Density of states near the Fermi level, maximum shift of a host atom and outward shift of the neighbours for a set of point defects in crystals that contain hafnium

Calculated values of the density of states near the Fermi level, maximum shift of a host atom and outward shift of the neighbours follow for 16 point defects in crystals that contain hafnium. The method is PBEsol, and the program is VASP 6.6.1.

\begin{tabular}{lrrrrr}
\hline
crystal & crystal structure & defect & DOS within 0.4 eV of the Fermi level (states/eV per atom) & max. shift of a host atom (Å) & mean outward shift of neighbours (Å) \\
\hline
HfTiSi4 & F222 & Si vacancy (10-fold site), cell of 35 atoms & 0.417 & 0.05 & -0.01 \\
Hf3Ru3BiAs2 & P3 & Hf vacancy, cell of 26 atoms & 0.432 & 0.55 & -0.04 \\
Hf2TiC3 & P-3m1 & Ti vacancy, cell of 23 atoms & 0.284 & 0.08 & 0.08 \\
ZrHfN2 & P-3m1 & Zr-on-Hf antisite, cell of 32 atoms & 0.256 & 0.02 & 0.02 \\
HfTaCN & R3m & Hf-on-Ta antisite, cell of 28 atoms & 0.272 & 0.02 & 0.02 \\
ZrHfC2 & R-3m & Hf vacancy, cell of 27 atoms & 0.297 & 0.12 & 0.12 \\
HfTaNb2N4 & P3m1 & Ta-on-Hf antisite, cell of 32 atoms & 0.253 & 0.02 & -0.02 \\
HfTa2C3 & P-3m1 & Ta vacancy (site 2 of 3), cell of 47 atoms & 0.266 & 0.07 & 0.04 \\
Hf3CN2 & C2/m & N-on-C antisite, cell of 24 atoms & 0.266 & 0.02 & 0.01 \\
HfTiC2 & P4/mmm & Ti-on-Hf antisite, cell of 32 atoms & 0.158 & 0.04 & -0.04 \\
ZrHf2TiN4 & P2/m & Ti vacancy, cell of 31 atoms & 0.297 & 0.12 & 0.10 \\
Hf4Al2CN & P-3m1 & Hf vacancy (next to 3 C), cell of 31 atoms & 0.463 & 0.11 & 0.09 \\
HfTiSi2 & Pmn2\_1 & Hf vacancy, cell of 31 atoms & 0.440 & 0.13 & -0.09 \\
Zr2HfTiN4 & I4/mmm & Ti-on-Hf antisite, cell of 32 atoms & 0.384 & 0.03 & -0.02 \\
Hf4Co7Ge6 & Im-3m & Hf-on-Co antisite (6-fold site), cell of 34 atoms & 0.510 & 0.11 & 0.11 \\
HfTiN2 & P-6m2 & N vacancy, cell of 35 atoms & 0.311 & 0.12 & 0.04 \\
\hline
\end{tabular}

The density of states near the Fermi level and the maximum shift of a host atom tend to rise together. Compare the Ti-on-Hf antisite in Zr2HfTiN4 with the Ti vacancy in Hf2TiC3: the density of states near the Fermi level is 0.384 states/eV per atom and 0.284 states/eV per atom, so the Ti-on-Hf antisite in Zr2HfTiN4 has the higher density of states near the Fermi level. The maximum shift of a host atom of the Ti-on-Hf antisite in Zr2HfTiN4 (0.03 Å) is nevertheless smaller than that of the Ti vacancy in Hf2TiC3 (0.08 Å).